### Crystals of space group P-43m: lattice parameter a, minimum optical phonon frequency and density

Below are 10 crystals of space group P-43m. The lattice parameter a, minimum optical phonon frequency and density in the table come from MACE-MPA-0+D3(BJ) calculations run in MACE 0.3.16. The mean atomic mass follows from the formula alone and was not computed.

| crystal | mean atomic mass (u) | a (Å) | min. optical phonon at Γ (cm⁻¹) | density (g/cm³) |
|---|---|---|---|---|
| GaIn3Sb4 | 112.7 | 6.42 | 39.0 | 5.6 |
| Al4Sb3As | 68.5 | 6.01 | 68.1 | 4.2 |
| GaIn3P4 | 67.3 | 5.81 | 65.6 | 4.6 |
| Sn3As4 | 93.7 | 5.79 | 49.8 | 5.6 |
| Al4SbAs3 | 56.8 | 5.77 | 84.0 | 3.9 |
| VCu3Te4 | 94.0 | 5.76 | 56.9 | 6.5 |
| Al4SbP3 | 40.3 | 5.60 | 97.1 | 3.0 |
| VCu3Se4 | 69.7 | 5.49 | 68.8 | 5.6 |
| VCu3S4 | 46.2 | 5.32 | 94.3 | 4.1 |
| ZrHf3O8 | 62.9 | 5.09 | -128.7 | 9.5 |

There is a tendency for the minimum optical phonon frequency to be lower where the density is higher. VCu3Te4 and GaIn3Sb4 go against this: the density of VCu3Te4 is higher (6.5 g/cm³ against 5.6 g/cm³), yet its minimum optical phonon frequency is higher (56.9 cm⁻¹ against 39.0 cm⁻¹). The same happens with VCu3Se4 and GaIn3P4. Although VCu3Se4 has the higher density, 5.6 g/cm³ against 4.6 g/cm³, its minimum optical phonon frequency of 68.8 cm⁻¹ is higher than that of GaIn3P4, which is 65.6 cm⁻¹. The minimum optical phonon frequency falls steadily down the group in VCu3S4 94.3 cm⁻¹, VCu3Se4 68.8 cm⁻¹, VCu3Te4 56.9 cm⁻¹. The table lists imaginary phonon frequencies as negative numbers. If one appears, the structure in this form is not stable.